The table lists the ionisation energy, band gap and electron affinity of 8 films with (110) faces, calculated with vdW-DF-cx in SIESTA. Relaxation of the structures had been carried out beforehand with PBE.

```
crystal,crystal structure,film,ionisation energy (eV),band gap (eV),electron affinity (eV)
SiGeO4(110),C222_1,15.2 Å,8.2,4.055,4.18
Y2Si2O7(110),C2/m,5.4 Å,6.0,3.776,2.19
Al2O3(110),C2/m,11.4 Å,6.6,3.177,3.41
Li2Te(110),antifluorite,11.5 Å,5.1,2.966,2.11
AgPS3(110),C2/m,5.7 Å,5.6,1.586,3.96
B3P2N(110),–,"10 Å, N at the surface",5.0,0.727,4.26
BP(110),–,"10 Å, P at the surface",5.5,0.520,5.00
HfGeTe4(110),Cmc2_1,11.5 Å,4.7,0.496,4.25
```

On the whole, the band gap is larger where the ionisation energy is higher, although the tendency is not strict. One departure from this is found for Al2O3(110) compared with Y2Si2O7(110). The ionisation energy is higher for Al2O3(110) (6.6 eV against 6.0 eV), but the band gap is smaller (3.177 eV against 3.776 eV). A similar ionisation energy does not imply a similar band gap: Li2Te(110) and B3P2N(110), with 5.1 eV and 5.0 eV, have a band gap of 2.966 eV and 0.727 eV, respectively.